Table of maximum atomic spin moment and density of states near the Fermi level for point defects in crystals that contain nitrogen

This table holds the maximum atomic spin moment and density of states near the Fermi level that I calculated for 7 point defects in crystals that contain nitrogen. The calculations were done with PBE in Quantum ESPRESSO 7.5.

```
crystal   crystal structure                                                    defect  max. spin moment of an atom (μB)  DOS within 0.4 eV of the Fermi level (states/eV per atom)
Fe3N                 P6_322                                 S-doped, cell of 24 atoms                              2.00                                                        0.9
Hf2CrN3               P-3m1                                                    25% Zr                              1.86                                                        0.3
NbCrN                P4/nmm                       Cr-on-Nb antisite, cell of 24 atoms                              1.80                                                        0.5
Cr2W2CN                P4mm  Cr-on-W antisite (next to 1 C and 4 N), cell of 24 atoms                              1.78                                                        0.5
Mn6Ga2CN             P4/mmm                                                  8.33% Cu                              1.60                                                        0.7
Li3FeN2                Ibam                                Ag-doped, cell of 24 atoms                              1.13                                                        0.4
Zr2VN3                P-3m1                                                    25% Ti                              0.02                                                        0.6
```

Of all the crystals, S-doped Fe3N has the highest density of states near the Fermi level, at 0.9 states/eV per atom, and Hf2CrN3 with 25% Zr has the lowest, at 0.3 states/eV per atom. In this table, knowing the maximum atomic spin moment of a crystal tells me little about its density of states near the Fermi level. I separated the 3 crystals that contain chromium from the rest. Their mean density of states near the Fermi level is 0.4 states/eV per atom, that of the rest 0.7 states/eV per atom.